## Calculated defect formation energy and density of states near the Fermi level for point defects in crystals that contain titanium

This table reports calculated defect formation energy and density of states near the Fermi level for 11 point defects in crystals that contain titanium. The calculations used PBE in Quantum ESPRESSO.

```
crystal,crystal structure,defect,defect formation energy (eV),DOS within 0.4 eV of the Fermi level (states/eV per atom)
Ti2N,P4_2/mnm,"H interstitial, cell of 25 atoms",-0.47,0.492
TiTaNbC3,P2/m,"Nb-on-Ta antisite, cell of 24 atoms",0.18,0.329
TiTa2Si4Ge2,C2,"Si vacancy (next to 2 Ge, 7 Si, 2 Ta and 3 Ti), cell of 26 atoms",2.30,0.383
Ti2SiGe,Pmmm,"Si vacancy, cell of 31 atoms",1.84,0.740
HfTi2N3,P-3m1,"N vacancy (next to 3 Hf and 3 Ti), cell of 23 atoms",2.94,0.419
TiNbSi4,Amm2,"Si vacancy (site 2 of 4), cell of 29 atoms",-0.19,0.339
Ti2C,Fd-3m,"Ti interstitial, cell of 25 atoms",5.94,0.625
ZrTiH2,P-4m2,"Zr vacancy, cell of 31 atoms",2.76,0.663
Hf3TiN4,Pmm2,"N vacancy (next to 5 Hf and 1 Ti), cell of 31 atoms",3.23,0.336
Ti4Al2CN,P-3m1,"Al vacancy, cell of 31 atoms",3.02,0.552
TiNbRu2,P4/mmm,"Ti vacancy, cell of 31 atoms",2.40,0.608
```

Among the entries, the highest defect formation energy belongs to the Ti interstitial in Ti2C, at 5.94 eV, and the lowest to the H interstitial in Ti2N, at -0.47 eV. The table reveals no consistent connection between defect formation energy and density of states near the Fermi level. Separating the 3 crystals that contain niobium from the others gives mean defect formation energy values of 0.80 eV and 2.69 eV, respectively. Only neutral defects are treated, and their energies are referenced to the pure elements, with which atoms are exchanged.